For 8 crystals that contain tungsten, the Fermi velocity and density of states near the Fermi level were calculated in GPAW 26.7.0 at the revPBE level and are listed in the table.

```
crystal              mean Fermi velocity (×10⁵ m/s)  DOS within 0.2 eV of the Fermi level (states/eV per atom)
WSiGe (I4mm)                                   4.68                                                        0.2
TaW3 (Fm-3m)                                   7.47                                                        0.4
TaW2 (I4/mmm)                                  7.35                                                        0.4
NbW2 (P-3m1)                                   7.71                                                        0.4
WSiC (I4mm)                                    4.96                                                        0.5
W2Ge (I4/mmm)                                  3.99                                                        0.8
TiW2 (I4/mmm)                                  4.13                                                        1.0
Al2W (antifluorite)                            3.68                                                        1.2
```

The Fermi velocity mostly runs against the density of states near the Fermi level. A crystal whose density of states near the Fermi level is higher usually has a lower Fermi velocity. Compare TaW3 and WSiGe: the density of states near the Fermi level of TaW3 is higher (0.4 states/eV per atom against 0.2 states/eV per atom), while its Fermi velocity of 7.47 ×10⁵ m/s is higher than the 4.68 ×10⁵ m/s of WSiGe. At the two ends of the density of states near the Fermi level range are Al2W, with 1.2 states/eV per atom, and WSiGe, with 0.2 states/eV per atom.